# Calculated band gaps of crystals that contain yttrium

For 14 crystals that contain yttrium, the band gaps come from calculations with PBE in PySCF 2.15.1. The table collects them. These calculations start from structures relaxed with a different method, PBEsol. The formula alone gives the mean atomic mass. No calculation was needed for it.

| crystal | structure | band gap (eV) | mean atomic mass (u) |
|---|---|---|---|
| LuYFe4 | F-43m | 0.0 | 81 |
| YPt3 | Cu3Au type | 0.0 | 169 |
| LaYAl2O6 | R32 | 4.7 | 38 |
| YGa2InN4 | P3m1 | 0.8 | 50 |
| YAlN2 | P4/mmm | 0.5 | 36 |
| GdYN2 | P-6m2 | 0.2 | 69 |
| YCl3 | P6_3/m | 4.0 | 49 |
| YMg | CsCl type | 0.0 | 57 |
| YInMoGeS8 | I-4m2 | 0.0 | 52 |
| YMn2Sb2 | P-3m1 | 0.0 | 88 |
| YSb | rock salt | 0.0 | 105 |
| Y2MoGeS8 | I-4m2 | 0.6 | 50 |
| KYSn2O6 | P4/mmm | 1.4 | 46 |
| Y2O3 | P-4m2 | 1.7 | 45 |

Crystals with a larger band gap mostly have a lower mean atomic mass. An exception to the trend: YCl3 has a larger band gap than YAlN2 (4.0 eV against 0.5 eV), but a higher mean atomic mass (49 u against 36 u).

Likewise, GdYN2 and YInMoGeS8 run against the tendency. For GdYN2, the band gap is 0.2 eV and the mean atomic mass is 69 u. For YInMoGeS8, the values are 0.0 eV and 52 u. So GdYN2 has the larger band gap but the higher mean atomic mass. Of the crystals in the table, 3 contain oxygen. They average 2.6 eV in band gap. The remaining crystals average 0.6 eV.